**Densities of states near the Fermi level for a set of crystals that contain vanadium**

The table lists the densities of states near the Fermi level of 9 crystals that contain vanadium, calculated with vdW-DF-C09 in SIESTA. Crystal structures were relaxed beforehand with r2SCAN. Mean atomic masses are derived from the formulae and do not result from the calculations.

| crystal | DOS within 0.2 eV of the Fermi level (states/eV per atom) | mean atomic mass (u) |
|---|---|---|
| V3Au (Pm-3n) | 1.8 | 87.45 |
| V8Au (I4/mmm) | 1.0 | 67.17 |
| VWN2 (Imm2) | 0.5 | 65.70 |
| TiVGe (I4/mmm) | 0.6 | 57.15 |
| SrZrVPbO6 (F-43m) | 0.3 | 53.30 |
| VMoSi4 (C2/m) | 0.4 | 43.21 |
| SrCaZrVO6 (F-43m) | 0.3 | 36.59 |
| SrMgZrVO6 (F-43m) | 0.3 | 35.01 |
| V4C3O (R-3m) | 0.5 | 31.98 |

Mean density of states near the Fermi level: 0.3 states/eV per atom for the 4 crystals that contain oxygen, 0.9 states/eV per atom for the rest. A higher density of states near the Fermi level is mostly accompanied by a higher mean atomic mass. For V4C3O and SrZrVPbO6 the trend does not hold: V4C3O has the higher density of states near the Fermi level (0.5 states/eV per atom, 0.3 states/eV per atom for SrZrVPbO6), and its mean atomic mass of 31.98 u is lower than the 53.30 u of SrZrVPbO6. Calculations of this type do not determine synthesisability. Several of the crystals considered may exist only on paper.